### Calculated distance to the site's neighbours, change in volume per atom and density of states near the Fermi level of point defects in crystals that contain silicon

For 9 point defects in crystals that contain silicon, GPAW calculations at the PBEsol level give the distance to the site's neighbours, change in volume per atom and density of states near the Fermi level shown below.

```
crystal,crystal structure,defect,mean distance to neighbours (Å),change in volume (%),DOS within 0.4 eV of the Fermi level (states/eV per atom)
VSiC2,R3m,"Sc-doped, cell of 28 atoms",2.1644,2.207,0.4
Si5Ge2SnC4,P3m1,12.5% P,2.1771,0.372,0.2
V5SiB2,I4/mcm,25% Cl,2.2939,2.877,0.5
SiGe2C,P-4m2,"In-doped, cell of 32 atoms",2.4976,1.400,0.2
Si8Ge7C,Amm2,14.3% Sb,2.5581,2.523,0.2
Pd2Pt2Si3Ge,Pm,16.7% Ga,2.6562,0.463,0.2
CaAl2Si2,P-3m1,"In-doped, cell of 30 atoms",2.6899,1.897,0.2
SiGe7,R3,14.3% Sb,2.6972,4.889,0.3
Hf3Si2,P4/mbm,16.7% Zr,2.7613,0.457,0.7
```

The largest change in volume per atom belongs to SiGe7 with 14.3% Sb (4.889 %), the smallest to Si5Ge2SnC4 with 12.5% P (0.372 %). Sorting by density of states near the Fermi level leaves the change in volume per atom without a clear pattern.